Worked example: volume per atom and Poisson's ratio of crystals of four elements

Here are 14 crystals of four elements together with their volume per atom and Poisson's ratio. These values are calculated, not measured: the method is PET-OMat-S, and the program is UPET.

```
crystal,structure,volume per atom (Å³),Poisson's ratio
Fe4CoNi5Ru2,I4mm,11.669,0.2961
NiPtSiGe,Pmc2_1,14.525,0.3295
Nb2CoCuSn2,P3m1,17.241,0.3153
Si7Ge2SnC2,Cm,17.983,0.2442
KIn2SbC,P4mm,28.692,0.3196
ZrNbSiB,R3m,15.724,0.2942
CsRbAl2Cl6,F-43m,29.305,0.3186
InBSbP,R3m,22.290,0.2438
NbAg2BiO6,R-3,13.393,0.3229
Mn6Co2CN,P4/mmm,10.944,0.2783
TiSn3Se2S6,C2,24.309,0.2417
Ti3Co3Si2Ge,P-62m,13.277,0.2832
HfTi2CrN4,Cmmm,9.920,0.2727
TaFePb2O6,P4/mmm,13.206,0.2886
```

The volume per atom and the Poisson's ratio do not seem to follow each other here in any clear way. The mean Poisson's ratio is 0.2659 for the 3 crystals that contain titanium and 0.2956 for those that do not.